## Crystals that contain boron: density of states near the Fermi level and Fermi velocity

We look at 8 crystals that contain boron. The table gives their density of states near the Fermi level and Fermi velocity. The values were calculated in VASP with r2SCAN+rVV10. All structures were first relaxed. This was done with PBEsol. Note the mean atomic mass column. It is taken from the formula, not from the calculations.

```
crystal  structure  DOS within 0.2 eV of the Fermi level (states/eV per atom)  mean atomic mass (u)  mean Fermi velocity (×10⁵ m/s)
ScB2        P6/mmm                                                       0.27                  22.2                            6.41
CrB2        P6/mmm                                                       0.43                  24.5                            3.52
YB2         P6/mmm                                                       0.28                  36.8                            6.53
AlBSbN        Pmm2                                                       0.23                  43.4                            7.64
GaBSbN        Pmm2                                                       0.16                  54.1                            9.27
InBSbN        Pmm2                                                       0.22                  65.3                            7.81
FePtB2        Amm2                                                       0.29                  68.1                            4.30
TaNbB2        Amm2                                                       0.21                  73.9                            6.20
```

As a rule, the density of states near the Fermi level is lower in the crystals whose Fermi velocity is higher. The rule is not strict. Compare YB2 and TaNbB2. The Fermi velocity is higher for YB2, 6.53 ×10⁵ m/s against 6.20 ×10⁵ m/s. Still, the density of states near the Fermi level of YB2 is higher, 0.28 states/eV per atom against 0.21 states/eV per atom. Now group the crystals. Those that contain antimony number 3. Their density of states near the Fermi level averages 0.20 states/eV per atom, against 0.30 states/eV per atom for the others.